# Point defects in crystals that contain sulfur: distance to the site's neighbours and change in volume per atom

The table lists distance to the site's neighbours and change in volume per atom for 11 point defects in crystals that contain sulfur. All values were calculated with MACE-MPA-0 in MACE 0.3.16.

| crystal | crystal structure | defect | mean distance to neighbours (Å) | change in volume (%) |
|---|---|---|---|---|
| HfTiS4 | Pc | P-doped, cell of 24 atoms | 2.44 | 0.31 |
| AlGaAg2S4 | I-4 | Co-doped, cell of 40 atoms | 2.25 | -0.56 |
| Ga2CS | P3m1 | Cd-doped, +2% biaxial strain in the (0001) plane, cell of 36 atoms | 2.33 | 0.86 |
| Cd2SeS | R-3m | 25% As | 2.84 | 1.06 |
| FeS2 | Pnnm | Rh-doped, cell of 24 atoms | 2.33 | 2.35 |
| Lu2CdS4 | spinel | Ag-doped, cell of 28 atoms | 2.60 | 0.77 |
| Ti6SeS5 | P-6m2 | 5% Te | 2.70 | 1.94 |
| Ga2S3 | P6_1 | Ge-doped, cell of 30 atoms | 2.28 | -0.83 |
| In5AgS8 | F-43m | 10% Zn | 2.56 | -1.57 |
| ThSiS | I4/mmm | Al-doped, cell of 30 atoms | 2.94 | 0.51 |
| OsS2 | Pa-3 | 12.5% Ta | 2.45 | 1.95 |

The distance to the site's neighbours of Al-doped ThSiS is the largest here, at 2.94 Å. That of Co-doped AlGaAg2S4 is the smallest, at 2.25 Å. No clear link between distance to the site's neighbours and change in volume per atom appears here. P-doped HfTiS4 and OsS2 with 12.5% Ta match in distance to the site's neighbours (2.44 Å, 2.45 Å) but not in change in volume per atom (0.31 %, 1.95 %).